For 7 point defects in crystals that contain tungsten, the density of states near the Fermi level and change in volume per atom given in the table were obtained from PBEsol calculations performed with the unnamed code.

```
crystal     crystal structure                      defect  DOS within 0.4 eV of the Fermi level (states/eV per atom)  change in volume (%)
WC                    WC type   O-doped, cell of 36 atoms                                                      0.108                   0.0
W3MoSi4Ge4               I4mm                    12.5% In                                                      0.232                   2.6
TaW2Si6                  C2/m   V-doped, cell of 45 atoms                                                      0.236                  −0.8
WP2                      C2/m  Se-doped, cell of 36 atoms                                                      0.308                   0.9
TiW7                     Cmmm                    3.57% Ta                                                      0.586                   0.3
Cr2WP3                  P-6m2  Pb-doped, cell of 24 atoms                                                      0.610                   7.1
W                       Pm-3n                    12.5% Ti                                                      0.656                  −0.3
```

Within this table, the change in volume per atom and the density of states near the Fermi level show no clear relation to each other. The density of states near the Fermi level is highest for W with 12.5% Ti (0.656 states/eV per atom) and lowest for O-doped WC (0.108 states/eV per atom).